This table lists the minimum direct gap, mean nearest-neighbour distance and maximum zone-centre phonon frequency without LO shift of 17 crystals that contain arsenic. The values were calculated with r2SCAN+rVV10 in the unnamed code. The mean atomic mass column was not calculated. It comes from the formula of each crystal.

```
crystal             minimum direct gap (eV)  mean atomic mass (u)  mean nearest-neighbour distance (Å)  max. phonon at Γ, no LO shift (cm⁻¹)
BAs (Fmm2)                              0.9                  42.9                               1.9405                                839.00
GaAsP2S6 (R3)                           1.2                  39.9                               2.1838                                550.24
As2S3 (C2/m)                            1.1                  49.2                               2.3178                                354.59
GaAsP2Se6 (R3)                          1.1                  68.0                               2.3374                                471.41
Al3As2P (Imm2)                          1.9                  43.6                               2.3981                                425.45
Al4As3P (Amm2)                          1.7                  45.5                               2.4129                                407.96
GaAs (wurtzite)                         1.0                  72.3                               2.4421                                268.97
As2Se3 (C2/m)                           0.8                  77.4                               2.4843                                250.79
TiAsCl (P3m1)                           1.2                  52.7                               2.5043                                328.13
PbAs2Te2O2 (R-3m)                       0.8                  92.0                               2.5714                                346.62
In3As2P (Imm2)                          0.4                  87.5                               2.5786                                315.22
SbAs3Te3Se3 (Pm)                        0.3                  96.6                               2.6538                                229.78
Cd2AsI (P3m1)                           0.2                 106.7                               2.6665                                215.45
As2Te3 (C2/m)                           0.6                 106.5                               2.7058                                202.69
PbAs2Te2S2 (R-3m)                       0.6                  96.6                               2.8001                                255.48
PbAs2Te2Se2 (R-3m)                      0.5                 110.0                               2.8541                                213.80
Ge2As2Te5 (P-3m1)                       0.4                 103.7                               2.8861                                194.48
```

In most cases, a higher maximum zone-centre phonon frequency without LO shift goes with a smaller mean nearest-neighbour distance. One exception can be seen when PbAs2Te2O2 is compared with GaAs. PbAs2Te2O2 has the higher maximum zone-centre phonon frequency without LO shift, 346.62 cm⁻¹ against 268.97 cm⁻¹. But its mean nearest-neighbour distance is larger, 2.5714 Å against 2.4421 Å. The maximum zone-centre phonon frequency without LO shift ranges from 194.48 cm⁻¹ for Ge2As2Te5 to 839.00 cm⁻¹ for BAs.